Mean nearest-neighbour distance and minimum direct gap calculated for crystals that contain cadmium

For 7 crystals that contain cadmium we calculated the mean nearest-neighbour distance and minimum direct gap with vdW-DF-cx, using SIESTA. The results are collected in the table below.

```
crystal       structure  mean nearest-neighbour distance (Å)  minimum direct gap (eV)
ZnCd3Te2Se2        Amm2                                 2.61                    0.544
Mg3Cd2O5         I4/mmm                                 2.18                    2.022
ZnCdSe2            P3m1                                 2.52                    0.800
Be3CdTe2S2          R3m                                 2.31                    1.618
Mg2Cd3Hg3Se8       P222                                 2.62                    0.513
RbCdHCO3          P-6m2                                 1.71                    1.098
SrCdF4           P4/nmm                                 2.42                    3.904
```

The minimum direct gap broadly decreases as the mean nearest-neighbour distance increases across the table. SrCdF4 and RbCdHCO3 depart from this pattern: with 2.42 Å against 1.71 Å, SrCdF4 has the larger mean nearest-neighbour distance, yet its minimum direct gap of 3.904 eV is larger than the 1.098 eV found for RbCdHCO3. Of the crystals considered, Mg2Cd3Hg3Se8 has the largest mean nearest-neighbour distance, at 2.62 Å, whereas RbCdHCO3, at 1.71 Å, has the smallest.